# Table of distance to the site's neighbours, density of states near the Fermi level and change in volume per atom for silver-doped crystals

This table covers 7 silver-doped crystals. Their distance to the site's neighbours, density of states near the Fermi level and change in volume per atom were calculated with r2SCAN+rVV10 using the unnamed code.

```
crystal,crystal structure,defect,mean distance to neighbours (Å),DOS within 0.4 eV of the Fermi level (states/eV per atom),change in volume (%)
SnO,P4/nmm,"Ag-doped, cell of 32 atoms",2.4639,0.095,-2.85
MgB2,P6/mmm,"Ag-doped, cell of 72 atoms",2.5304,0.206,0.29
RuSi,CsCl type,"Ag-doped, cell of 32 atoms",2.5934,0.251,1.61
CoRh,R-3m,"Ag-doped, cell of 32 atoms",2.6533,0.954,0.86
TiAlCu2,Heusler,"Ag-doped, cell of 32 atoms",2.6664,0.406,1.47
Cu3Au,Cu3Au type,"Ag-doped, cell of 32 atoms",2.6978,0.282,1.44
Au2PdSn3,R-3c,"Ag-doped, cell of 24 atoms",2.8576,0.334,1.29
```

- In this set the distance to the site's neighbours is largest for Ag-doped Au2PdSn3 (2.8576 Å) and smallest for Ag-doped SnO (2.4639 Å).
- Crystals with a higher density of states near the Fermi level tend to have a larger distance to the site's neighbours as well.
- Compared with Ag-doped Cu3Au, Ag-doped CoRh has a higher density of states near the Fermi level, 0.954 states/eV per atom against 0.282 states/eV per atom. Even so, its distance to the site's neighbours of 2.6533 Å is smaller than that of Ag-doped Cu3Au, 2.6978 Å.